### Minimum direct gaps of crystals of two elements

Below are the minimum direct gaps of 17 crystals of two elements. The values are results of G0W0@PBE calculations carried out with VASP 6.6.1. The geometries were taken from earlier relaxations with PBEsol. Values of the mean atomic mass follow from the composition and were not obtained from the calculations.

```
crystal           mean atomic mass (u)  minimum direct gap (eV)
Al2S3 (R3)                          30                    3.543
SiGe (I-4m2)                        50                    1.046
SiSe2 (I-42d)                       62                    3.349
NaF (rock salt)                     21                   10.642
Si5Ge (I-4m2)                       36                    1.104
SrS2 (I4/mcm)                       51                    3.179
SrTe2 (I4/mcm)                     114                    2.181
Cs2O (R-3m)                         94                    2.171
HfO2 (Pca2_1)                       70                    6.297
Si2Sn (P3m1)                        58                    0.580
ScF3 (ReO3 type)                    25                   11.411
CrSi2 (P6_422)                      36                    0.678
SiC3 (P3m1)                         16                    4.544
AgI (rock salt)                    117                    3.588
ZrO2 (P2_1/c)                       41                    5.202
CsBr (CsCl type)                   106                    6.914
MoN2 (P6_3/mmc)                     41                    1.651
```

Comparing the mean atomic mass with the minimum direct gap for these crystals gives no clear relation.